This memo covers 8 films that contain titanium. Their electron affinity, ionisation energy and minimum direct gap come from PBE calculations run in CP2K 2026.2 and are given in the table that follows. The structures used here were first relaxed with PBEsol. The tabulated values were then calculated on those fixed structures.

| crystal | crystal structure | film | electron affinity (eV) | ionisation energy (eV) | minimum direct gap (eV) |
|---|---|---|---|---|---|
| CsRbTiF6(11-20) | P3m1 | 9.1 Å | 3.429 | 7.857 | 4.4 |
| TiO2(001) | I4_1/amd | 9.6 Å | 4.780 | 6.209 | 1.8 |
| KLaTi2O6(100) | I-42m | 8.2 Å | 3.732 | 6.057 | 2.3 |
| TiSnSe4(110) | Imma | 10.4 Å | 5.199 | 5.684 | 0.5 |
| BaTiAg2Se4(010) | I222 | 7.5 Å | 4.341 | 5.638 | 1.3 |
| MgTiO3(0001) | R-3 | 4.6 Å | 1.453 | 4.945 | 3.5 |
| TiSiC2(10-10) | P6_3mc | 14.0 Å | 4.367 | 4.890 | 0.5 |
| Ti2N2O(110) | Cmc2_1 | 15.4 Å | 2.563 | 4.619 | 2.1 |

In most rows, a larger minimum direct gap is paired with a smaller electron affinity. Treat this as a tendency, not a rule. A counterexample: CsRbTiF6(11-20) (minimum direct gap 4.4 eV, electron affinity 3.429 eV) and MgTiO3(0001) (minimum direct gap 3.5 eV, electron affinity 1.453 eV). The minimum direct gap of CsRbTiF6(11-20) is larger, yet its electron affinity is larger.